Calculated transverse speed of sound, mean nearest-neighbour distance and estimated Vickers hardness of crystals of space group Imm2

The table lists the transverse speed of sound, mean nearest-neighbour distance and estimated Vickers hardness of 9 crystals of space group Imm2, calculated with PBEsol in GPAW 26.7.0. The mean atomic mass is fixed by the formula of each crystal.

| crystal | mean atomic mass (u) | transverse speed of sound (km/s) | mean nearest-neighbour distance (Å) | estimated Vickers hardness (GPa) |
|---|---|---|---|---|
| GaIn4Sb5 | 114 | 2.0 | 2.7473 | 3.4 |
| In5SbAs4 | 100 | 2.1 | 2.6463 | 3.9 |
| Al5Sb2As3 | 60 | 3.0 | 2.4988 | 5.2 |
| AlGa2SbAs2 | 73 | 2.7 | 2.5055 | 5.5 |
| Al5SbAs4 | 56 | 3.1 | 2.4796 | 5.6 |
| Al2InAsP2 | 51 | 3.2 | 2.4236 | 5.8 |
| Ga5SbAs4 | 77 | 2.7 | 2.4788 | 5.9 |
| Al3AsP2 | 36 | 3.9 | 2.3840 | 6.6 |
| AlB2Sb3 | 69 | 3.2 | 2.3287 | 8.3 |

- AlB2Sb3 has the highest estimated Vickers hardness in the set, 8.3 GPa, while GaIn4Sb5 has the lowest estimated Vickers hardness, 3.4 GPa.
- Crystals with a higher estimated Vickers hardness tend to have a smaller mean nearest-neighbour distance.
- An exception appears when AlGa2SbAs2 is compared with Al5Sb2As3. With an estimated Vickers hardness of 5.5 GPa against 5.2 GPa, AlGa2SbAs2 has the higher estimated Vickers hardness, while its mean nearest-neighbour distance (2.5055 Å) is larger than that of Al5Sb2As3 (2.4988 Å).
- Crystals that contain indium, 3 in number, have a mean estimated Vickers hardness of 4.4 GPa, while the rest average 6.2 GPa.